### The electron affinity, ionisation energy and minimum direct gap of films with (11-20) faces that contain phosphorus

This table gives calculated electron affinity, ionisation energy and minimum direct gap for 17 films with (11-20) faces that contain phosphorus. The method is HSE06@PBE, and the program is GPAW. The crystal structures had been relaxed with PBEsol before these calculations.

```
crystal,crystal structure,film,electron affinity (eV),ionisation energy (eV),minimum direct gap (eV)
Zn2PI(11-20),P3m1,4.0 Å,2.727,6.44,4.003
AlIn3P4(11-20),P3m1,4.1 Å,3.389,6.14,2.779
GaP(11-20),wurtzite,15.3 Å,3.627,5.70,2.403
In2AsP(11-20),R3m,4.2 Å,3.342,5.58,2.332
Al2InP3(11-20),P3m1,7.9 Å,3.955,6.04,2.306
GaInP2(11-20),R3m,8.0 Å,3.735,5.70,2.303
AlGaAsP(11-20),–,"8 Å, As at the surface",3.906,5.64,2.224
Al2GaAs2P(11-20),P3m1,7.9 Å,3.963,5.75,2.113
Ga2In2SbAsP2(11-20),–,"8 Å, Sb at the surface",3.468,5.33,2.091
AlInAsP(11-20),R3m,16.3 Å,3.831,5.35,1.804
B2PN(11-20),R3m,7.2 Å,4.369,5.42,1.776
Cd2PI(11-20),P3m1,10.9 Å,3.693,5.44,1.748
Ga2In2Sb3P(11-20),–,"9 Å, P at the surface",3.670,5.24,1.604
AlIn2P3(11-20),P3m1,6.1 Å,4.560,5.83,1.468
K4ZnP2(11-20),R-3m,11.2 Å,1.941,3.16,1.237
AlGaPN(11-20),–,"8 Å, N at the surface",4.546,5.54,0.997
MgCd2AsP(11-20),P3m1,8.4 Å,4.104,4.74,0.638
```

The minimum direct gap ranges from 0.638 eV for MgCd2AsP(11-20) to 4.003 eV for Zn2PI(11-20). Crystals with a larger minimum direct gap mostly have a higher ionisation energy as well. The tendency does not hold for In2AsP(11-20) and AlIn2P3(11-20). The minimum direct gap of In2AsP(11-20) is larger (2.332 eV against 1.468 eV), but its ionisation energy is lower (5.58 eV against 5.83 eV).